### Crystals that contain tellurium and their mean nearest-neighbour distance and minimum direct gap

The table holds 9 crystals that contain tellurium. It lists their mean nearest-neighbour distance and minimum direct gap. SIESTA 5.4.2 was used to compute these with LDA. Unlike the other values, the mean atomic mass is not computed. It comes from the formula alone.

| crystal | structure | mean nearest-neighbour distance (Å) | minimum direct gap (eV) | mean atomic mass (u) |
|---|---|---|---|---|
| AlSiTe | R-3m | 2.492 | 1.171 | 60.89 |
| Zn6Te3SeS2 | P31m | 2.409 | 0.357 | 76.51 |
| Zn2Cd2TeSeS2 | Amm2 | 2.432 | 0.684 | 78.28 |
| Zn6Te5S | P31m | 2.490 | 1.161 | 88.53 |
| GeTe | Pnma | 2.936 | 0.172 | 100.11 |
| GaAgTe2 | I-42d | 2.647 | 0.273 | 108.20 |
| Ga2CdTe4 | I-4 | 2.651 | 1.042 | 108.89 |
| WTeSe | P-3m1 | 2.601 | 1.356 | 130.14 |
| SnPb4Te4Se | R3m | 3.135 | 0.421 | 153.69 |

The largest mean nearest-neighbour distance belongs to SnPb4Te4Se, with 3.135 Å. The smallest belongs to Zn6Te3SeS2, with 2.409 Å. Crystals with a higher mean atomic mass mostly have a larger mean nearest-neighbour distance as well. This is a tendency, not a strict rule.

WTeSe and GeTe go against this tendency. WTeSe has the higher mean atomic mass, 130.14 u against 100.11 u. Yet its mean nearest-neighbour distance is smaller, 2.601 Å against 2.936 Å. Another exception follows from Zn2Cd2TeSeS2 and AlSiTe. For Zn2Cd2TeSeS2, the mean atomic mass is 78.28 u. For AlSiTe, it is 60.89 u. So Zn2Cd2TeSeS2 has the higher mean atomic mass. The mean nearest-neighbour distance of Zn2Cd2TeSeS2, however, is smaller: 2.432 Å against 2.492 Å. Not all of these crystals are known to be makeable. Calculations like these cannot decide that. Some exist only on paper.